We calculate the volume per atom and density of 10 elemental crystals with PBE, using VASP, and collect the results in the table below.

```
crystal      volume per atom (Å³)  density (g/cm³)
K (Cmce)                    76.53              0.8
Te (I4/mmm)                 38.21              5.5
In (Pm-3n)                  28.26              6.7
Mg (P-3m1)                  23.01              1.8
As (Pmmm)                   22.45              5.5
Ge (Pccn)                   22.39              5.4
Pt (Fmm2)                   19.23             16.8
Ir (Ia-3)                   18.51             17.2
Ag (I-43d)                  18.04              9.9
Re (R-3m)                   14.95             20.7
```

In most cases, a higher density goes together with a smaller volume per atom. One departure is seen for In, whose density of 6.7 g/cm³ is higher than the 5.4 g/cm³ of Ge, while its volume per atom of 28.26 Å³ is larger than the 22.39 Å³ of Ge. Although In has the larger volume per atom, it has the higher density. Its mean atomic mass of 114.82 u, against 72.63 u for Ge, more than makes up for the extra volume. We see the same break for Te compared with Mg. The density of Te is higher, at 5.5 g/cm³ against 1.8 g/cm³ for Mg, while its volume per atom is larger, at 38.21 Å³ against 23.01 Å³. Te is denser than Mg even though its volume per atom is larger. The reason is that its atoms are heavier on average: 127.60 u against 24.30 u. The volume per atom ranges from 14.95 Å³ for Re to 76.53 Å³ for K.